# Results on volume per atom and density for crystals of space group P3m1

Calculations with SevenNet-l3i5 in SevenNet 0.13.0 have now been completed for 12 crystals of space group P3m1, and the table presents the resulting volume per atom and density. The mean atomic mass is included for reference. It is obtained from the formula and does not depend on the calculations.

| crystal | volume per atom (Å³) | density (g/cm³) | mean atomic mass (u) |
|---|---|---|---|
| HfTi3O8 | 26.044 | 2.391 | 37.5 |
| Al5BN6 | 9.922 | 3.204 | 19.1 |
| Al5InN6 | 11.455 | 4.032 | 27.8 |
| CaGaGeH | 17.955 | 4.241 | 45.9 |
| BeCu3O4 | 10.266 | 5.330 | 33.0 |
| ZnTe | 29.605 | 5.412 | 96.5 |
| LaY2TiO6 | 13.513 | 5.660 | 46.1 |
| Hg3TeSeS | 31.571 | 7.367 | 140.1 |
| CrMo7N8 | 10.029 | 8.648 | 52.2 |
| Ti3Ta3Si2C4 | 12.572 | 8.703 | 65.9 |
| CuAuSn2 | 21.498 | 9.615 | 124.5 |
| Co2Cu2PtIr | 12.780 | 13.692 | 105.4 |

Where the density is higher, the mean atomic mass is usually higher too. The comparison of Al5InN6 with HfTi3O8 runs against this tendency. Although the density of Al5InN6 is higher, at 4.032 g/cm³ compared with 2.391 g/cm³, its mean atomic mass of 27.8 u is lower than the 37.5 u of HfTi3O8. The atoms of HfTi3O8 are heavier than those of Al5InN6. They also occupy more space (26.044 Å³ against 11.455 Å³ per atom), and this accounts for the lower density of HfTi3O8. At the upper end of the range, Co2Cu2PtIr reaches a density of 13.692 g/cm³. At the lower end stands HfTi3O8, with 2.391 g/cm³.